## Volume per atom and density for a set of crystals that contain nitrogen

We consider 18 crystals that contain nitrogen. Their volume per atom and density, given in the table, are results of PBEsol+D3(BJ) calculations carried out in VASP 6.6.1. The mean atomic mass requires no calculation of the kind described above, since it is fixed by the formula.

```
crystal             volume per atom (Å³)  mean atomic mass (u)  density (g/cm³)
Sr3BiN (Pm-3m)                      26.7                 97.17              6.1
GaInSbN (Pmm2)                      20.1                 80.08              6.6
LuInN2 (P4/mmm)                     12.7                 79.45             10.4
LaInN2 (P4/mmm)                     15.3                 70.44              7.6
InN (wurtzite)                      15.2                 64.41              7.0
Ga3P2N (P3m1)                       16.7                 47.52              4.7
ZnGeN2 (P-6m2)                      12.3                 41.51              5.6
Ge2N2O (Imm2)                       13.7                 37.85              4.6
Mg2SbN3 (Cmc2_1)                    13.2                 35.40              4.4
AlGa2N3 (P6_3mc)                    10.9                 34.74              5.3
GaAlN2 (Pmn2_1)                     10.7                 31.18              4.8
ZnSiN2 (P-6m2)                      11.2                 30.37              4.5
Al3B3SbP2N3 (P31m)                  12.0                 28.26              3.9
Al5InN6 (P31m)                      11.0                 27.81              4.2
Mg2AsN3 (Cmc2_1)                    11.8                 27.59              3.9
MgSiN2 (P-6m2)                      12.5                 20.10              2.7
AlB2N3 (P-6m2)                      10.1                 15.10              2.5
BN (wurtzite)                        5.8                 12.41              3.5
```

In most cases, the crystals whose mean atomic mass is higher are also those whose volume per atom is larger. Consider, as a counterexample, AlGa2N3 and MgSiN2. The mean atomic mass is 34.74 u for AlGa2N3 and 20.10 u for MgSiN2, whereas the volume per atom is 10.9 Å³ and 12.5 Å³, so the volume per atom of AlGa2N3 is smaller despite its higher mean atomic mass. A second exception is found in GaAlN2 and Mg2AsN3: GaAlN2 has the higher mean atomic mass (31.18 u against 27.59 u), yet its volume per atom of 10.7 Å³ is smaller than that of Mg2AsN3, which is 11.8 Å³. Grouping the table, we obtain a mean volume per atom of 9.3 Å³ for the 3 crystals that contain boron and of 14.3 Å³ for all others.